This table reports calculated outward shift of the neighbours, maximum shift of a host atom and defect formation energy for 9 silicon vacancies. All values come from PET-OMAD-S calculations performed in UPET.

| crystal | crystal structure | defect | mean outward shift of neighbours (Å) | max. shift of a host atom (Å) | defect formation energy (eV) |
|---|---|---|---|---|---|
| Ni2SiGe | Pmm2 | Si vacancy, cell of 31 atoms | −0.033 | 0.1 | 2.160 |
| Si3Ge2O10 | Imm2 | Si vacancy (site 1 of 2), cell of 29 atoms | −0.323 | 0.9 | 11.979 |
| Si10GeC | Cm | Si vacancy (site 3 of 10), cell of 35 atoms | −0.481 | 1.3 | 2.390 |
| Si3Ge5 | R3m | Si vacancy (site 3 of 3), cell of 31 atoms | −0.251 | 0.6 | 2.231 |
| SiC | P3m1 | Si vacancy (site 1 of 5), cell of 39 atoms | 0.201 | 0.2 | 7.098 |
| NbSi2C3 | P3m1 | Si vacancy (site 2 of 2), cell of 23 atoms | 0.211 | 0.2 | 6.143 |
| Si3Ge3C | Cm | Si vacancy (site 6 of 6), cell of 27 atoms | −0.364 | 0.7 | 1.784 |
| NaAlSi | P4/nmm | Si vacancy, +0.75% biaxial strain in the (001) plane, cell of 23 atoms | −0.066 | 0.1 | 1.263 |
| W4Si7Ge | Amm2 | Si vacancy (site 3 of 5), cell of 23 atoms | −0.029 | 0.2 | 2.123 |

Taking separately the 6 crystals that contain germanium, one finds a mean maximum shift of a host atom of 0.6 Å for them and of 0.2 Å for the rest. In the majority of cases, the crystals of larger maximum shift of a host atom are those of smaller outward shift of the neighbours. One departure from the trend concerns the Si vacancy in SiC and the Si vacancy in NaAlSi. With 0.2 Å against 0.1 Å, the Si vacancy in SiC has the larger maximum shift of a host atom, but its outward shift of the neighbours (0.201 Å) is larger than that of the Si vacancy in NaAlSi (−0.066 Å).